Using VASP, I obtained the band gaps of 15 crystals of space group R3m at the PW91 level. These calculated values are listed in the table. The crystal structures were relaxed beforehand with PBEsol. Unlike the other columns, the mean atomic mass is not a result of the calculations but is fixed by the formula.

| crystal | mean atomic mass (u) | band gap (eV) |
|---|---|---|
| Al2CS | 24.5 | 0.875 |
| Al2AsP | 40.0 | 1.391 |
| Li2AlCuAs2 | 42.4 | 0.000 |
| AlBSbP | 47.6 | 0.735 |
| LiFe6SiGe3 | 53.5 | 0.000 |
| AlBSbAs | 58.6 | 0.698 |
| CdCuSeS | 71.7 | 0.000 |
| GaInAs2 | 83.6 | 0.000 |
| AlGa4Sb5 | 91.5 | 0.199 |
| Zn3Al2Pt3 | 104.4 | 0.000 |
| Cd5Te4S | 110.5 | 0.361 |
| Zr2CoAuSn2 | 112.6 | 0.849 |
| Cd5Te4Se | 115.1 | 0.456 |
| Zr2AuRhSn2 | 120.0 | 0.931 |
| AgBiTeSe | 130.9 | 0.560 |

The mean atomic mass and the band gap show no consistent relation across these crystals.